Films with (110) faces that contain oxygen: electron affinity, ionisation energy and minimum direct gap

This log entry collects the electron affinity, ionisation energy and minimum direct gap of 12 films with (110) faces that contain oxygen, calculated at the r2SCAN level in VASP 6.6.1. Before these calculations, all crystal structures had been relaxed with LDA.

| crystal | crystal structure | film | electron affinity (eV) | ionisation energy (eV) | minimum direct gap (eV) |
|---|---|---|---|---|---|
| SiO2(110) | C222_1 | 4.3 Å | 2.37 | 8.8 | 6.40 |
| Si2N2O(110) | – | 14 Å, N at the surface | 2.61 | 6.9 | 4.51 |
| MgZnO2(110) | P4/mmm | 12.6 Å | 2.49 | 4.5 | 3.60 |
| HfO2(110) | rutile | 10.1 Å | 3.92 | 7.3 | 3.53 |
| ZrHfO4(110) | I4_1/a | 5.3 Å | 1.94 | 5.3 | 3.33 |
| NbBO4(110) | I4_1/amd | 8.7 Å | 5.00 | 8.2 | 3.21 |
| CaO(110) | rock salt | 13.3 Å | 1.05 | 3.7 | 2.69 |
| SrO(110) | rock salt | 3.6 Å | 0.99 | 3.2 | 2.23 |
| Si6SbN5O3(110) | – | 14 Å, Sb at the surface | 4.33 | 5.2 | 2.00 |
| TiO2(110) | P4_2/mnm | 9.7 Å | 5.99 | 7.8 | 1.79 |
| CsKO(110) | half-Heusler | 11.7 Å | 0.77 | 2.2 | 1.41 |
| CdO(110) | zinc blende | 7.1 Å | 5.01 | 5.9 | 0.85 |

Sorting by ionisation energy roughly sorts by electron affinity as well, with a higher ionisation energy usually meaning a larger electron affinity. Not every pair follows the tendency. The ionisation energy of SiO2(110) is higher than that of CdO(110) (8.8 eV versus 5.9 eV), while its electron affinity of 2.37 eV is smaller than the 5.01 eV of CdO(110). Although ZrHfO4(110) and Si6SbN5O3(110) hardly differ in ionisation energy (5.3 eV versus 5.2 eV), their electron affinity values, 1.94 eV and 4.33 eV, are clearly different.